9 crystals that contain ruthenium. Columns: mean nearest-neighbour distance and density of states near the Fermi level. Values calculated with PBE, run in VASP 6.6.1. Mean atomic mass: taken from the formula, not computed.

| crystal | mean nearest-neighbour distance (Å) | mean atomic mass (u) | DOS within 0.2 eV of the Fermi level (states/eV per atom) |
|---|---|---|---|
| Cu6PdRuN2 (P4/mmm) | 2.10 | 61.7 | 0.494 |
| RbRu2SbO6 (P4/mmm) | 2.12 | 50.5 | 0.445 |
| Hf2CoRu2Si4 (Imm2) | 2.44 | 81.2 | 0.436 |
| ZrNiRuSi2 (I-4m2) | 2.46 | 61.4 | 0.493 |
| Cu3Ru (R-3m) | 2.58 | 72.9 | 0.764 |
| Ga3Ru5 (Cmmm) | 2.61 | 89.3 | 0.684 |
| MnCo2RuPb2 (P-3m1) | 2.67 | 114.7 | 0.551 |
| NbCoRuMo (Pmmm) | 2.70 | 87.2 | 1.089 |
| YHfRu2 (P4/mmm) | 2.84 | 117.4 | 0.415 |

The largest mean nearest-neighbour distance belongs to YHfRu2 (2.84 Å) and the smallest to Cu6PdRuN2 (2.10 Å). Where the mean nearest-neighbour distance is larger, the mean atomic mass is mostly higher too. Counterexample: mean nearest-neighbour distance of RbRu2SbO6 is larger than that of Cu6PdRuN2 (2.12 Å, 2.10 Å), yet the mean atomic mass of RbRu2SbO6 is lower (50.5 u, 61.7 u).

The results do not establish that all these crystals can be prepared. Several may exist only on paper.